The maximum atomic spin moment and volume per atom below were calculated for 17 crystals of space group I4/mmm that contain nickel with PBE, using VASP 6.6.1.

```json
[
  {"crystal": "Co2NiAg", "max. spin moment of an atom (μB)": 1.77, "volume per atom (Å³)": 12.62},
  {"crystal": "K2MgNi4Ge3", "max. spin moment of an atom (μB)": 0.00, "volume per atom (Å³)": 19.69},
  {"crystal": "Ti2Cr2Ni4Si7", "max. spin moment of an atom (μB)": 0.00, "volume per atom (Å³)": 12.45},
  {"crystal": "CsNi2Se2", "max. spin moment of an atom (μB)": 0.47, "volume per atom (Å³)": 23.45},
  {"crystal": "YIn8Ni4", "max. spin moment of an atom (μB)": 0.00, "volume per atom (Å³)": 19.05},
  {"crystal": "MnNi4", "max. spin moment of an atom (μB)": 3.15, "volume per atom (Å³)": 11.36},
  {"crystal": "YNiB4", "max. spin moment of an atom (μB)": 0.00, "volume per atom (Å³)": 10.06},
  {"crystal": "Hf2Ti2Ni4Si7", "max. spin moment of an atom (μB)": 0.00, "volume per atom (Å³)": 13.60},
  {"crystal": "Sr2Ni4Cu2P5", "max. spin moment of an atom (μB)": 0.00, "volume per atom (Å³)": 15.16},
  {"crystal": "YZn4Al4Ni4", "max. spin moment of an atom (μB)": 0.00, "volume per atom (Å³)": 14.23},
  {"crystal": "K2Ni5Sn3", "max. spin moment of an atom (μB)": 0.00, "volume per atom (Å³)": 21.06},
  {"crystal": "Y2ZrNi4Si6", "max. spin moment of an atom (μB)": 0.00, "volume per atom (Å³)": 16.18},
  {"crystal": "HfCr2Ni9", "max. spin moment of an atom (μB)": 1.75, "volume per atom (Å³)": 11.65},
  {"crystal": "ScZn8Ni4", "max. spin moment of an atom (μB)": 0.00, "volume per atom (Å³)": 13.87},
  {"crystal": "Hf4Ni4Ge7", "max. spin moment of an atom (μB)": 0.00, "volume per atom (Å³)": 15.36},
  {"crystal": "Rb2NiO2", "max. spin moment of an atom (μB)": 1.21, "volume per atom (Å³)": 23.73},
  {"crystal": "Zn4Be8Ni", "max. spin moment of an atom (μB)": 0.00, "volume per atom (Å³)": 10.52}
]
```

In this table, volume per atom and maximum atomic spin moment show no clear relation. Co2NiAg (12.62 Å³) and Ti2Cr2Ni4Si7 (12.45 Å³) hardly differ in volume per atom, but their maximum atomic spin moment is 1.77 μB and 0.00 μB.